This table gathers the volume per atom, bulk modulus and estimated Vickers hardness of 8 crystals of two elements, all computed at the optB88-vdW level with VASP.

```
crystal	volume per atom (Å³)	bulk modulus (GPa)	estimated Vickers hardness (GPa)
BN (wurtzite)	5.96	374.8	58.15
SiC (wurtzite)	10.51	211.7	28.43
SiGe (wurtzite)	21.85	73.5	8.43
SiSn (wurtzite)	28.06	55.4	5.49
InP (zinc blende)	26.38	59.9	4.56
InP (wurtzite)	26.37	60.1	4.51
GaSb (zinc blende)	29.84	45.4	4.19
InSb (zinc blende)	36.20	37.7	2.79
```

Whichever crystal stands first by volume per atom stands last by bulk modulus, and so on throughout the table. The bulk modulus ranges from 37.7 GPa for InSb to 374.8 GPa for BN. Averaged over the 3 crystals that have the zinc-blende structure, the bulk modulus is 47.7 GPa. For the remainder, the average is 155.1 GPa.